Calculated mean nearest-neighbour distance and surface energy for films that contain strontium

Below you will find 12 films that contain strontium with their mean nearest-neighbour distance and surface energy, all of them computed with PET-OMat-S in UPET 0.3.1.

| crystal | crystal structure | film | mean nearest-neighbour distance (Å) | surface energy (J/m²) |
|---|---|---|---|---|
| Sr2ZrTiO6(100) | I4/m | 11.4 Å | 2.063 | 0.91 |
| BaSrTiSnO6(100) | I-4 | 8.5 Å | 2.072 | 0.90 |
| Sr2CuO3(100) | Immm | 3.6 Å | 2.083 | 0.81 |
| SrBiClO2(100) | Cmcm | 11.4 Å | 2.384 | 0.82 |
| Sr2CuBr2O2(100) | I4/mmm | 6.0 Å | 2.506 | 0.93 |
| SrF2(111) | fluorite | 13.5 Å | 2.523 | 0.36 |
| SrAl2Si2(11-20) | P-3m1 | 8.4 Å | 2.611 | 0.73 |
| SrPd2Ge2(100) | I4/mmm | 8.7 Å | 2.641 | 0.75 |
| SrZnGaPt(11-20) | R3m | 6.5 Å | 2.687 | 0.72 |
| SrBrF(100) | P4/nmm | 10.4 Å | 2.697 | 0.40 |
| Sr2LiGe3(010) | Pnnm | 5.9 Å | 2.816 | 0.35 |
| SrLaBi(100) | I4/mmm | 7.3 Å | 3.398 | 0.51 |

- There is a general tendency for the surface energy to fall as the mean nearest-neighbour distance rises, though not in every case.
- Compare SrZnGaPt(11-20) and SrF2(111): the mean nearest-neighbour distance is larger for SrZnGaPt(11-20) (2.687 Å, against 2.523 Å), but the surface energy is higher (0.72 J/m², against 0.36 J/m²).
- Of Sr2CuBr2O2(100) and BaSrTiSnO6(100), Sr2CuBr2O2(100) has the larger mean nearest-neighbour distance, 2.506 Å to 2.072 Å, and still its surface energy (0.93 J/m²) is higher than that of BaSrTiSnO6(100) (0.90 J/m²). So this pair breaks the tendency too.
- For the 5 crystals that contain oxygen, the average surface energy is 0.87 J/m². For all the others it is 0.55 J/m².